Table of crystals of space group P3m1: effective electron mass and band gap

Calculated effective electron mass and band gap are given for 7 crystals of space group P3m1. The calculations were done with PBE+U in VASP 6.6.1. Relaxation of the structures was done beforehand, with PBEsol. The mean atomic mass was not calculated here. It is given by the chemical formula alone.

| crystal | electron mass (mₑ) | band gap (eV) | mean atomic mass (u) |
|---|---|---|---|
| KLaZnH6 | 0.6 | 1.53 | 28 |
| ZnPbSeS | 0.4 | 0.82 | 96 |
| Mg2Zn3CdO6 | 0.3 | 1.87 | 38 |
| MgPbSeS | 0.4 | 1.07 | 86 |
| HgPbSeS | 0.1 | 0.35 | 130 |
| CdZnS2 | 0.2 | 1.49 | 60 |
| TiSiSn2O8 | 0.8 | 3.06 | 37 |

Of all entries, the band gap of TiSiSn2O8 is largest (3.06 eV). That of HgPbSeS is smallest (0.35 eV). On the whole, the mean atomic mass is lower in crystals whose band gap is larger. The trend is not without exceptions. Mg2Zn3CdO6 is an exception. Its band gap is larger than that of KLaZnH6 (1.87 eV against 1.53 eV). Yet its mean atomic mass, 38 u, is higher than that of KLaZnH6, 28 u. If only the 3 crystals that contain lead are taken, the mean band gap is 0.75 eV. For the others, the mean is 1.99 eV.